**Calculated maximum atomic spin moments of crystals of four elements**

For 11 crystals of four elements, the maximum atomic spin moments were calculated with MS2, using VASP 6.6.1, and are collected in the table that follows. It should be mentioned that the crystal structures had been relaxed with PBEsol before these values were calculated. Unlike the other columns, the mean atomic mass is not calculated but obtained from the formula of each crystal.

```
crystal,structure,max. spin moment of an atom (μB),mean atomic mass (u)
MnTl2GeTe4,I-42m,4.21,130.84
ZnCrFeHg,P4mm,3.26,93.45
VMnAs2Br2,Pm,3.24,69.26
MnBiSeS,P3m1,3.14,93.74
BaNbMnAs2,I-4m2,3.12,87.00
HfCrCN,R3m,2.62,64.13
Ta4CrW3N8,P3m1,2.50,89.96
TiNbCrN3,P3m1,2.45,39.13
MgMn4CuO8,F-43m,2.00,31.11
HfTi2MoO8,Cmm2,1.47,41.51
Sr4Fe3MoO12,P4/mmm,1.38,40.30
```

The maximum atomic spin moment is largest for MnTl2GeTe4, which reaches 4.21 μB, and smallest for Sr4Fe3MoO12, which has 1.38 μB. On the whole, crystals with a larger maximum atomic spin moment also have a higher mean atomic mass. Consider, as a counterexample, VMnAs2Br2 and Ta4CrW3N8. The maximum atomic spin moment is 3.24 μB for VMnAs2Br2 and 2.50 μB for Ta4CrW3N8, whereas the mean atomic mass is 69.26 u and 89.96 u, so the mean atomic mass of VMnAs2Br2 is lower despite its larger maximum atomic spin moment. A further exception should be recorded. Of TiNbCrN3 and HfTi2MoO8, it is TiNbCrN3 that has the larger maximum atomic spin moment (2.45 μB, compared with 1.47 μB for HfTi2MoO8). Nevertheless, its mean atomic mass is lower, with 39.13 u for TiNbCrN3 and 41.51 u for HfTi2MoO8.